Change in volume per atom and density of states near the Fermi level for a set of point defects in crystals that contain germanium

The table lists the change in volume per atom and density of states near the Fermi level of 9 point defects in crystals that contain germanium. All values were calculated with r2SCAN in the unnamed code.

```
crystal    crystal structure                      defect  change in volume (%)  DOS within 0.4 eV of the Fermi level (states/eV per atom)
Sc4Co7Ge6              Im-3m                    16.7% Si                  -0.8                                                       0.55
BaAg2Ge2              I4/mmm                      25% Ga                   0.3                                                       0.37
TaW3Si7Ge                 Cm                    11.1% Ti                   0.3                                                       0.22
GeSn3C2                 P3m1                     12.5% N                   0.4                                                       0.19
Si4GeC2                  R3m  As-doped, cell of 42 atoms                   0.4                                                       0.17
WMoSi2Ge2               Cmmm  Sb-doped, cell of 36 atoms                   1.5                                                       0.16
Si2GeC                P6_3mc   N-doped, cell of 32 atoms                   0.7                                                       0.16
Si2Ge3C                 Imm2                    16.7% Bi                   7.4                                                       0.15
Si5Ge3C2                  Cm  Sn-doped, cell of 30 atoms                   1.9                                                       0.08
```

Sc4Co7Ge6 with 16.7% Si has the highest density of states near the Fermi level in the table, 0.55 states/eV per atom. Sn-doped Si5Ge3C2 has the lowest density of states near the Fermi level, 0.08 states/eV per atom. Sorting by density of states near the Fermi level roughly reverses the order by change in volume per atom. Crystals with a higher density of states near the Fermi level mostly have a smaller change in volume per atom.

The trend does not hold for Si2Ge3C with 16.7% Bi and Sn-doped Si5Ge3C2. Density of states near the Fermi level: 0.15 states/eV per atom for Si2Ge3C with 16.7% Bi, 0.08 states/eV per atom for Sn-doped Si5Ge3C2. Change in volume per atom: 7.4 % for Si2Ge3C with 16.7% Bi, 1.9 % for Sn-doped Si5Ge3C2. So Si2Ge3C with 16.7% Bi has the higher density of states near the Fermi level, but its change in volume per atom is larger. For the 6 crystals that contain silicon, the density of states near the Fermi level averages 0.16 states/eV per atom. For the remaining crystals it averages 0.37 states/eV per atom.